**Elemental crystals and their calculated Fermi velocity and density of states near the Fermi level**

For 9 elemental crystals, the Fermi velocity and density of states near the Fermi level were computed at the LDA (VWN) level with FLEUR. The results are collected in the table. The calculations were performed on structures previously relaxed at the PBEsol level.

\begin{tabular}{lrr}
\hline
crystal & mean Fermi velocity (×10⁵ m/s) & DOS within 0.2 eV of the Fermi level (states/eV per atom) \\
\hline
Os (hcp) & 7.961 & 0.6 \\
Pr (fcc) & 1.388 & 6.4 \\
Lu (hcp) & 3.115 & 1.6 \\
Rb (hcp) & 6.551 & 0.9 \\
Ge (P6\_3/mmc) & 12.353 & 0.4 \\
Rh (fcc) & 6.254 & 1.3 \\
Sc (fcc) & 2.779 & 1.8 \\
Ag (P6\_3/mmc) & 13.661 & 0.3 \\
Rb (bcc) & 7.213 & 0.9 \\
\hline
\end{tabular}

Where the density of states near the Fermi level is higher, the Fermi velocity is, as a rule, lower. Of all entries, the density of states near the Fermi level is highest for Pr (6.4 states/eV per atom) and lowest for Ag (0.3 states/eV per atom).